# Calculated minimum direct gap and effective hole mass of crystals of space group Cm

Calculations with LDA in VASP 6.6.1 provided the minimum direct gap and effective hole mass of the 8 crystals of space group Cm in the table. Structural relaxation was carried out beforehand with PBEsol. Mean atomic masses were computed from the formula of each crystal and are not results of the calculations.

```
crystal     minimum direct gap (eV)  mean atomic mass (u)  hole mass (mₑ)
Zn3HgSe4                        0.4                  89.1           0.118
Zn3HgTe4                        0.5                 113.4           0.129
In5BP6                          0.5                  64.2           0.171
MgZn3Hg2S6                      0.8                  67.8           0.352
Mg2ZnHgTe4                      0.8                 103.1           0.280
Zn3HgS4                         1.0                  65.6           0.334
Al5BP6                          1.4                  27.6           0.352
ScAlO3                          4.2                  24.0           3.211
```

Of the crystals in the table, ScAlO3 has the largest effective hole mass (3.211 mₑ) and Zn3HgSe4 the smallest effective hole mass (0.118 mₑ). The effective hole mass tends to increase with the minimum direct gap: crystals whose minimum direct gap is larger mostly have a larger effective hole mass. Zn3HgS4 and MgZn3Hg2S6 do not follow this trend. Zn3HgS4 has the larger minimum direct gap (1.0 eV against 0.8 eV), but its effective hole mass is smaller (0.334 mₑ against 0.352 mₑ). The mean effective hole mass is 0.243 mₑ over the 5 entries that contain zinc and 1.245 mₑ over all other entries. Descending the group in the series Zn3HgS4 0.334 mₑ, Zn3HgSe4 0.118 mₑ, Zn3HgTe4 0.129 mₑ does not change the effective hole mass in a consistent direction.